# Young's modulus, mean nearest-neighbour distance and maximum zone-centre phonon frequency without LO shift, computed for crystals that contain iodine

UPET calculations with PET-OMat-S supplied the Young's modulus, mean nearest-neighbour distance and maximum zone-centre phonon frequency without LO shift of the 8 crystals that contain iodine tabulated below.

| crystal | structure | Young's modulus (GPa) | mean nearest-neighbour distance (Å) | max. phonon at Γ, no LO shift (cm⁻¹) |
|---|---|---|---|---|
| Fe2PI | P-6m2 | 61 | 2.41 | 318.0 |
| CsPbI2Cl | Pmmm | 11 | 3.29 | 89.1 |
| Fe2PI | R-3m | 95 | 2.41 | 385.3 |
| CsRbSnI6 | F-43m | 10 | 3.20 | 149.9 |
| Cs2LuAuI6 | P4/mmm | 10 | 3.15 | 135.9 |
| La2Ir2I | P6_3/mmc | 60 | 2.99 | 207.4 |
| Cs2Ge2I3Br3 | Pmmm | 27 | 3.11 | 126.2 |
| Hf2Ge2PI | P4mm | 118 | 2.75 | 221.2 |

In most cases, a crystal whose mean nearest-neighbour distance is larger has a lower Young's modulus. CsPbI2Cl runs against this tendency: its mean nearest-neighbour distance of 3.29 Å is larger than that of Cs2LuAuI6 (3.15 Å), yet its Young's modulus, 11 GPa, is higher than the 10 GPa of Cs2LuAuI6. Averaged over the 4 crystals that contain caesium, the Young's modulus is 14 GPa, against 84 GPa for the rest.